Using the unnamed code and r2SCAN+rVV10, the mean nearest-neighbour distance, surface energy, minimum direct gap and electron affinity were calculated for 11 films that contain calcium, as listed in the table below.

```
crystal           crystal structure    film  mean nearest-neighbour distance (Å)  surface energy (J/m²)  minimum direct gap (eV)  electron affinity (eV)
CaF2(110)                  fluorite   3.8 Å                               2.2165                    0.7                    6.819                    0.85
BaSrCa2Sb2O(100)               I4mm   4.8 Å                               2.7086                    0.9                    0.878                    1.57
Ca4P2O(100)                  I4/mmm   9.0 Å                               2.5180                    1.0                    1.023                    2.04
CaClF(11-20)               P6_3/mmc   3.9 Å                               2.3708                    0.5                    6.176                    2.21
Ca4As2O(100)                 I4/mmm   9.0 Å                               2.5605                    1.1                    0.876                    2.24
Sr2Ca2BiSbO(100)               I4mm   4.8 Å                               2.6980                    0.9                    0.682                    2.43
Ca2PbO4(010)                   Pbam  19.8 Å                               2.2047                    1.4                    2.219                    3.20
SrCaCu2P2(11-20)              P-3m1   6.0 Å                               2.4750                    1.3                    0.679                    3.30
Ca2SnO4(100)                   Pbam   5.7 Å                               2.1030                    1.9                    1.924                    3.60
Ca2PtO4(100)                   Pbam  14.3 Å                               2.0974                    2.2                    0.750                    3.78
CaSnO3(11-20)                   R-3   8.3 Å                               2.0725                    1.5                    2.675                    3.86
```

Of all the crystals listed, Ca2PtO4(100) comes out with the highest surface energy (2.2 J/m²), while CaClF(11-20) has the lowest (0.5 J/m²). Crystals with a higher surface energy mostly have a larger electron affinity as well. BaSrCa2Sb2O(100) does not fit this tendency. Its surface energy is higher than that of CaClF(11-20) (0.9 J/m² against 0.5 J/m²), yet its electron affinity is smaller (1.57 eV against 2.21 eV). On average, the surface energy comes to 1.4 J/m² for the 8 crystals that contain oxygen and to 0.8 J/m² for the remaining ones.